Listed here are 8 hydrogen interstitials in crystals that contain oxygen together with their gap between filled and empty levels and maximum atomic spin moment. The values come from PBE calculations run in CP2K. Structural relaxation was done beforehand, with PBEsol.

\begin{tabular}{lrrrr}
\hline
crystal & crystal structure & defect & gap between filled and empty levels (eV) & max. spin moment of an atom (μB) \\
\hline
AlInCu2O4 & C2/m & H interstitial, −0.5\% biaxial strain in the (001) plane, cell of 33 atoms & 0.32 & 0.2 \\
ZrHfGeSnO8 & I-4 & H interstitial, cell of 25 atoms & 1.13 & 0.7 \\
Sr2Zr7O16 & R-3 & H interstitial, cell of 26 atoms & 0.24 & 0.3 \\
MgZnAl4O8 & F-43m & H interstitial, cell of 29 atoms & 0.90 & 0.5 \\
LiNbO3 & R-3 & H interstitial, cell of 41 atoms & 0.45 & 0.5 \\
Y2O3 & P-3m1 & H interstitial, cell of 31 atoms & 0.00 & 0.3 \\
Y2TeO6 & R-3 & H interstitial, cell of 37 atoms & 0.37 & 0.5 \\
Al2O3 & R-3c & H interstitial, cell of 41 atoms & 1.96 & 0.8 \\
\hline
\end{tabular}

The gap between filled and empty levels ranges from 0.00 eV for the H interstitial in Y2O3 to 1.96 eV for the H interstitial in Al2O3. In most cases, a crystal whose gap between filled and empty levels is larger also has a larger maximum atomic spin moment. The trend does not hold for the H interstitial in AlInCu2O4 and the H interstitial in Y2O3. Although the H interstitial in AlInCu2O4 has a larger gap between filled and empty levels (0.32 eV versus 0.00 eV), its maximum atomic spin moment is smaller, at 0.2 μB compared with 0.3 μB.